Crystals of three elements: calculated volume per atom and net spin moment per atom

We begin with a table of 11 crystals of three elements. It shows the volume per atom and net spin moment per atom of each crystal, calculated in VASP with PBE.

| crystal | structure | volume per atom (Å³) | net moment per atom (μB) |
|---|---|---|---|
| ZrFeO3 | R3c | 11.8 | 0.00 |
| Mg4MnPt | C222 | 19.5 | 0.20 |
| MnFeP | P4/nmm | 11.8 | 0.00 |
| Ni20Sn3C6 | Fm-3m | 10.2 | 0.00 |
| Ti3AlO6 | R3 | 10.2 | 0.14 |
| Mn4Cr4Ge7 | I4/mmm | 14.2 | 1.16 |
| MnFe5O8 | F-43m | 10.7 | 0.64 |
| Lu3ScCo2 | Fd-3m | 20.0 | 0.00 |
| MgCoSn4 | I4/mcm | 22.2 | 0.00 |
| CdCu2O3 | P3m1 | 13.3 | 0.20 |
| LuCr4Ge2 | P4_2/mnm | 15.0 | 0.00 |

In this table, volume per atom and net spin moment per atom show no clear relation to each other. Of the crystals in the table, 4 contain oxygen. Their mean volume per atom is 11.5 Å³, whereas the remaining crystals have a mean of 16.1 Å³. Measured volumes are usually slightly smaller than those from PBE, so the calculated densities tend to be slightly too low.